## Point defects in crystals that contain selenium: distance to the site's neighbours and maximum gap near the Fermi level

In this table, 13 point defects in crystals that contain selenium appear with their distance to the site's neighbours and maximum gap near the Fermi level. None of the numbers were measured. All were calculated with PBE+D3(BJ) in VASP.

| crystal | crystal structure | defect | mean distance to neighbours (Å) | max. gap near the Fermi level (eV) |
|---|---|---|---|---|
| SbSeI | Pnma | 12.5% Mg | 2.766 | 1.40 |
| Hg3AsSe4I | P6_3mc | S-doped, cell of 36 atoms | 2.505 | 1.15 |
| BiSeI | Pnma | 25% As | 2.811 | 0.75 |
| W2Se3S | P3m1 | Cl-doped, cell of 24 atoms | 2.483 | 0.63 |
| K4SrSe2F2 | P4/mmm | 12.5% Sb | 3.497 | 0.56 |
| Ga3InSe2S2 | P3m1 | 12.5% Sb | 2.592 | 0.54 |
| La4Se3S3 | Pmc2_1 | 8.33% Cl | 3.018 | 0.53 |
| MoSeS | R3m | 14.3% Sb | 2.740 | 0.52 |
| SnSeS | Cm | 8.33% Bi | 2.800 | 0.50 |
| Ga2In2Se3S | P3m1 | 12.5% Cd | 2.607 | 0.47 |
| In2SeS | P-6m2 | 25% Zn | 2.416 | 0.46 |
| Bi2Sb2Te3Se3 | R3m | Pb-doped, cell of 30 atoms | 3.037 | 0.27 |
| Se | P3_121 | 5.56% Cl | 2.633 | 0.21 |

No clear connection between distance to the site's neighbours and maximum gap near the Fermi level can be seen in these data. A close match in distance to the site's neighbours does not mean a close match in maximum gap near the Fermi level. SbSeI with 12.5% Mg has 2.766 Å and MoSeS with 14.3% Sb 2.740 Å, yet the maximum gap near the Fermi level is 1.40 eV for the one and 0.52 eV for the other. The largest maximum gap near the Fermi level in the table belongs to SbSeI with 12.5% Mg, at 1.40 eV, and the smallest to Se with 5.56% Cl, at 0.21 eV.